Here we summarize PBE calculations in GPAW 26.7.0 with local orbitals of the electron affinity, band gap and ionisation energy for 9 films that contain zinc. The structures used here come from an earlier relaxation with PBEsol.

| crystal | crystal structure | film | electron affinity (eV) | band gap (eV) | ionisation energy (eV) |
|---|---|---|---|---|---|
| Na2Zn2S3(010) | P2_1/c | 3.5 Å | 2.1 | 2.609 | 4.7 |
| ZnSe(110) | zinc blende | 11.9 Å | 3.8 | 1.828 | 5.6 |
| MgZnO2(100) | Pmn2_1 | 8.2 Å | 3.6 | 2.154 | 5.8 |
| CaZn2Sb2(0001) | – | 8 Å, Zn at the surface | 4.8 | 0.323 | 5.1 |
| TiZnO3(0001) | R-3 | 9.2 Å | 3.3 | 3.120 | 6.5 |
| MgZnHgTe3(100) | Imm2 | 6.7 Å | 3.7 | 1.359 | 5.1 |
| ZnCdSe2(11-20) | P3m1 | 4.1 Å | 3.3 | 2.630 | 5.9 |
| ZnO(001) | rock salt | 8.5 Å | 4.3 | 0.817 | 5.2 |
| ZnBeS2(11-20) | R3m | 9.0 Å | 3.2 | 2.992 | 6.2 |

- The electron affinity spans from 2.1 eV for Na2Zn2S3(010) to 4.8 eV for CaZn2Sb2(0001).
- Crystals with a larger band gap mostly have a smaller electron affinity, though the trend is not strict.
- The trend does not hold for TiZnO3(0001) and Na2Zn2S3(010). With 3.120 eV against 2.609 eV, TiZnO3(0001) has the larger band gap, and still its electron affinity, at 3.3 eV, is larger than that of Na2Zn2S3(010), at 2.1 eV.
- For Na2Zn2S3(010) and ZnCdSe2(11-20), the band gap hardly differs (2.609 eV against 2.630 eV), whereas the electron affinity does (2.1 eV against 3.3 eV).